We calculated the volume per atom and band gap of 12 crystals of space group Pm that contain sulfur with PBE, using VASP 6.6.1, and collected the results in the table. Band gaps from PBE usually fall short of measured values. Some of these crystals exist only on paper, and calculations like these do not show which of them can be made.

```
crystal        volume per atom (Å³)  band gap (eV)
MgCu3SeS3                    19.852            0.0
Ta5NbS4O4                    16.919            0.0
Zn3Hg2TeSe2S2                25.976            0.0
Ta3NbS10                     24.828            0.0
ZnCd2HgSe2S2                 26.528            0.2
MgSnPb4Se5S                  27.878            0.2
GeSnSeS                      24.489            0.2
Cd3Sn2PbS6                   23.521            0.5
Ge3SnTe2S2                   26.079            0.6
Zr3Si4SnS2O14                12.914            1.7
Zn8SeS7                      20.606            1.8
Sr2Al3InS8                   24.785            3.0
```

Sorting by band gap does not sort the crystals by volume per atom in any clear way, so the two seem unrelated in this table.